Data set of crystals that contain aluminium: mean nearest-neighbour distance and density

The mean nearest-neighbour distance and density listed here for 8 crystals that contain aluminium are calculated values. We obtained them with LDA in SIESTA 5.4.2.

| crystal | mean nearest-neighbour distance (Å) | density (g/cm³) |
|---|---|---|
| Al4Se3S (P3m1) | 2.41 | 3.346 |
| TiAl2 (Immm) | 2.74 | 3.621 |
| Al2Ga2SbN3 (Cm) | 1.98 | 4.548 |
| AlIn2As3 (I-4m2) | 2.54 | 5.128 |
| AlIn2As3 (Imm2) | 2.50 | 5.172 |
| AlInSe3 (R32) | 2.58 | 5.548 |
| TiAl3Ru2 (Pmmm) | 2.54 | 6.640 |
| Al3NiCuIr (Cmcm) | 2.45 | 8.613 |

Of the crystals listed, Al3NiCuIr has the highest density (8.613 g/cm³) and Al4Se3S the lowest (3.346 g/cm³). We see no clear connection between the density and the mean nearest-neighbour distance of these crystals.